Calculated substitution energy, distance to the site's neighbours and change in volume per atom for point defects in crystals that contain magnesium

The table below lists the substitution energy, distance to the site's neighbours and change in volume per atom of 10 point defects in crystals that contain magnesium, all calculated with SevenNet-0 in SevenNet 0.13.0.

| crystal | crystal structure | defect | substitution energy (eV) | mean distance to neighbours (Å) | change in volume (%) |
|---|---|---|---|---|---|
| Mg2ZnCdO4 | Cm | In-doped, cell of 32 atoms | 2.841 | 2.134 | 2.6 |
| MgNi | CsCl type | Ag-doped, cell of 32 atoms | -0.107 | 2.754 | 2.1 |
| MgGe2O5 | Pc | P-doped, cell of 32 atoms | 4.596 | 2.315 | 2.0 |
| MgPt5P | P4/mmm | Cl-doped, cell of 28 atoms | 4.888 | 2.593 | 1.4 |
| Mg3ZnO4 | R-3m | H-doped, cell of 32 atoms | 4.938 | 2.163 | 0.9 |
| MgCdTe2 | P-4m2 | Bi-doped, cell of 32 atoms | 1.346 | 2.860 | 0.5 |
| MgZnO2 | R-3m | N-doped, cell of 28 atoms | 4.132 | 2.124 | 0.0 |
| MgCdS2 | R-3m | Ga-doped, cell of 28 atoms | 0.464 | 2.628 | -0.9 |
| MgCdSeS | P3m1 | Cu-doped, cell of 36 atoms | 2.647 | 2.432 | -1.1 |
| LiMg7 | P-6m2 | Ag-doped, cell of 24 atoms | -0.380 | 3.080 | -2.5 |

- One trend stands out: when the substitution energy is higher, the distance to the site's neighbours is in most cases smaller.
- Exceptions do occur, such as Cl-doped MgPt5P compared with In-doped Mg2ZnCdO4. With 4.888 eV against 2.841 eV, Cl-doped MgPt5P has the higher substitution energy, but its distance to the site's neighbours (2.593 Å) is larger than that of In-doped Mg2ZnCdO4 (2.134 Å).
- Splitting the table into two groups helps. Those that contain oxygen, 4 crystals in all, average 4.127 eV in substitution energy, compared with 1.476 eV for the rest.
- The highest substitution energy belongs to H-doped Mg3ZnO4, at 4.938 eV. At the other end sits Ag-doped LiMg7, whose substitution energy of -0.380 eV is the lowest in the table.